### Formation energy and band gap of crystals that contain strontium: calculated values

For 9 crystals that contain strontium, the formation energy and band gap were calculated with r2SCAN using GPAW, and the values are given below. The mean atomic mass is included for reference and follows from the formula rather than from the calculations.

```
crystal	formation energy (eV/atom)	mean atomic mass (u)	band gap (eV)
SrZrAl8 (C2/m)	-0.157	39	0.00
K2Sr8Si3S5 (Fmm2)	-1.179	57	0.00
BaSr2Sn4PbO12 (I4/mmm)	-2.230	59	2.05
SrCaNi8Sn4 (I422)	-0.299	77	0.00
Sr4Pd8BiSbAs4P2 (I4mm)	-0.797	95	0.00
Sr5Pb3 (I4/mmm)	-0.456	132	0.00
Sr2BiSb2P (Imma)	-0.660	110	0.00
Sr2ZrHfO6 (P4mm)	-3.585	54	4.11
SrSi2 (P4_132)	-0.425	48	0.00
```

Crystals with a higher formation energy tend to have a smaller band gap.